**Mean nearest-neighbour distance and density of crystals that contain sulfur**

Using VASP at the PBE level, we obtained the mean nearest-neighbour distance and density of 9 crystals that contain sulfur, as listed below. Only the mean atomic mass is derived from the formula, not from the calculations.

| crystal | structure | mean atomic mass (u) | mean nearest-neighbour distance (Å) | density (g/cm³) |
|---|---|---|---|---|
| Sn2Pb2SeS3 | R3m | 103 | 2.939 | 6.4 |
| Ta3Nb3S4O4 | Pm | 72 | 2.245 | 7.1 |
| Ge6Se5S | C2/m | 72 | 2.781 | 5.4 |
| Ge3Se2S | P-3m1 | 68 | 2.781 | 5.2 |
| Cu2AgTeS3Cl | Cm | 62 | 2.359 | 4.6 |
| Li2BiSbS4 | P4/mmm | 59 | 2.688 | 4.7 |
| SnSO | P2_13 | 56 | 2.316 | 5.7 |
| ZrTi3S8 | C222 | 41 | 2.422 | 3.2 |
| LiTiS2 | R-3m | 30 | 2.500 | 3.1 |

Ta3Nb3S4O4 shows the highest density in the set, 7.1 g/cm³, and LiTiS2 the lowest, 3.1 g/cm³. There is a clear tendency for the density to be higher in crystals whose mean atomic mass is higher. Exceptions do occur. Ge3Se2S has a higher mean atomic mass than SnSO (68 u against 56 u), yet its density is lower (5.2 g/cm³ against 5.7 g/cm³). Ge3Se2S is less dense than SnSO even though its atoms are heavier on average. The reason is the volume per atom, 21.80 Å³ for Ge3Se2S against 16.32 Å³ for SnSO, which enters the density as the divisor of the mean atomic mass. Volumes obtained with PBE are usually slightly larger than measured ones, so the densities come out slightly too low.